**Computed lattice parameter b and mean nearest-neighbour distance for a set of crystals of space group P2/m that contain nitrogen**

The following table reports calculated lattice parameter b and mean nearest-neighbour distance for 19 crystals of space group P2/m that contain nitrogen, obtained with MACE-MPA-0 in MACE 0.3.16. The mean atomic mass is determined by the composition and is therefore not an outcome of the calculations. It should be kept in mind that such calculations do not establish whether every one of these crystals can be synthesised, and several exist only on paper.

```
crystal      mean atomic mass (u)  b (Å)  mean nearest-neighbour distance (Å)
Ga5InN6                      45.6  3.002                                2.035
ZrTiN2                       41.8  3.147                                2.193
LuSc2InN4                    54.5  3.271                                2.274
HfTiV2N4                     48.0  3.040                                2.099
ZrNb2MoN4                    53.6  2.991                                2.221
ZrHfCN                       73.9  3.265                                2.300
TiCrN2                       32.0  2.937                                2.035
HfNb2MoN4                    64.5  2.977                                2.217
ScAl2InN4                    33.7  3.091                                2.127
Sc5InN6                      35.3  3.223                                2.246
HfTiCr2N4                    48.3  3.078                                2.094
Y6ScAlN8                     44.8  3.380                                2.359
Li5NCl2                      15.0  3.629                                2.180
Ti6CN5                       30.8  3.009                                2.111
Hf2TiCrN4                    64.1  3.139                                2.164
Zr2HfN3                      67.2  3.240                                2.269
TiCr2MoN4                    38.0  2.962                                2.064
Y6ScInN8                     50.3  3.433                                2.398
Zr5TiV2C4N4                  44.4  3.191                                2.210
```

In general, the lattice parameter b increases with the mean nearest-neighbour distance, so that a larger mean nearest-neighbour distance mostly goes along with a larger lattice parameter b. For ZrNb2MoN4 and ScAl2InN4 the trend is reversed: ZrNb2MoN4 has the larger mean nearest-neighbour distance of the two (2.221 Å against 2.127 Å), while its lattice parameter b is smaller (2.991 Å against 3.091 Å). A similar inversion also appears for HfNb2MoN4 relative to HfTiCr2N4: its mean nearest-neighbour distance is larger (2.217 Å against 2.094 Å), while its lattice parameter b of 2.977 Å is smaller than the value of 3.078 Å obtained for HfTiCr2N4.